The table gives reflectance at 589 nm and lattice parameter a for 6 crystals of space group Fm-3m, calculated with PBEsol in GPAW.

```
crystal    reflectance at 589 nm (%)    a (Å)
TiSnF6                           7.9   8.4937
TiSnCl6                         24.4  10.1888
TiSnH6                           9.1   7.4768
ScTaSn2O6                       26.9   8.0735
CoNi7                           66.1   6.9361
TiSnBr6                         44.3  10.7676
```

Knowing the lattice parameter a of a crystal in this table says little about its reflectance at 589 nm. The reflectance at 589 nm ranges from 7.9 % for TiSnF6 to 66.1 % for CoNi7.